Listed here are 14 point defects in crystals that contain tungsten and their change in volume per atom and distance to the site's neighbours, each value calculated by UPET 0.3.1 with PET-OMat-S.

```
crystal     crystal structure                                             defect  change in volume (%)  mean distance to neighbours (Å)
ReW                      Cmmm                                             25% Mn                  -3.1                            2.700
WPb2O5                   C2/m                          V-doped, cell of 32 atoms                  -2.0                            1.754
WP2                    Cmc2_1                                            4.17% C                  -1.7                            1.880
W2B                    I4/mcm      25% Re, −2% biaxial strain in the (001) plane                  -0.9                            2.747
W2As3                    C2/m                                           8.33% Si                  -0.8                            2.553
Ti3Al8W                  Amm2                          V-doped, cell of 36 atoms                  -0.7                            2.799
Al5CuW2                  Cmmm  12.5% Cr, +1.6% biaxial strain in the (110) plane                  -0.2                            2.808
NbWCN                    P3m1                                             25% Ta                  -0.2                            2.242
WB                   I4_1/amd                                              5% Ta                   0.4                            2.381
ThWB4                    Cmmm                         Ta-doped, cell of 24 atoms                   0.7                            2.467
WO3                    P4/ncc                         Nb-doped, cell of 32 atoms                   1.2                            1.967
W3MoSi6Ge2               Imm2                                           16.7% Zn                   1.3                            2.684
Ti3Al2W3C4              P-3m1                                           11.1% Zr                   1.6                            2.271
WB2                  P6_3/mmc                         Cl-doped, cell of 48 atoms                   2.2                            2.279
```

Sorting by change in volume per atom gives no clear trend in distance to the site's neighbours. Of all entries, Al5CuW2 with 12.5% Cr has the largest distance to the site's neighbours, 2.808 Å, and V-doped WPb2O5 the smallest distance to the site's neighbours, 1.754 Å.